Computed electron affinity, band gap and ionisation energy for a set of films that contain germanium

We start with 14 films that contain germanium. Their electron affinity, band gap and ionisation energy were calculated with HSE06@PBE in GPAW 26.7.0, and the table shows the results. Keep in mind that a different method, r2SCAN, was used to relax the crystal structures before these calculations were done.

| crystal | crystal structure | film | electron affinity (eV) | band gap (eV) | ionisation energy (eV) |
|---|---|---|---|---|---|
| GeSnO4(100) | P-42_1m | 9.2 Å | 5.98 | 3.34 | 9.315 |
| GeSnN2(010) | Ima2 | 3.8 Å | 3.60 | 1.81 | 5.415 |
| GeSn2Te2Se(11-20) | P3m1 | 8.5 Å | 3.85 | 1.13 | 4.979 |
| SiGe3(11-20) | R3m | 4.0 Å, H-capped | 2.52 | 2.78 | 5.305 |
| Si2GeC5(010) | Cm | 6.0 Å | 4.46 | 1.15 | 5.607 |
| SiGe(110) | zinc blende | 9.9 Å, H-capped | 3.11 | 1.74 | 4.853 |
| GeSnSe2(110) | Cmc2_1 | 8.3 Å | 3.63 | 1.24 | 4.869 |
| Ge2TeSe(010) | Cm | 8.1 Å | 3.92 | 1.22 | 5.145 |
| GeO2(001) | P4_12_12 | 10.8 Å | 5.26 | 4.13 | 9.387 |
| GeSnTe2(010) | Cm | 12.9 Å | 3.89 | 1.00 | 4.889 |
| MgGeN2(11-20) | R3m | 8.0 Å | 3.95 | 1.88 | 5.827 |
| SiGeO4(110) | I4_1md | 8.6 Å | 4.86 | 4.96 | 9.815 |
| Si3Ge2(001) | C2/m | 16.1 Å, H-capped | 3.46 | 1.50 | 4.968 |
| Al4GeO8(001) | C2/m | 22.7 Å | 3.90 | 3.99 | 7.891 |

As a rule, though not without exceptions, the crystals whose ionisation energy is higher also have a larger band gap. Look at GeSn2Te2Se(11-20) and SiGe(110) to see that the rule is not strict: GeSn2Te2Se(11-20) has a higher ionisation energy (4.979 eV against 4.853 eV), but a smaller band gap (1.13 eV against 1.74 eV). Another exception is found with Si2GeC5(010) and Si3Ge2(001). Si2GeC5(010) has the higher ionisation energy of the two (5.607 eV against 4.968 eV), yet its band gap is smaller than that of Si3Ge2(001) (1.15 eV against 1.50 eV). If we separate out the 4 crystals that contain oxygen, their band gap averages 4.11 eV, against 1.54 eV for the others.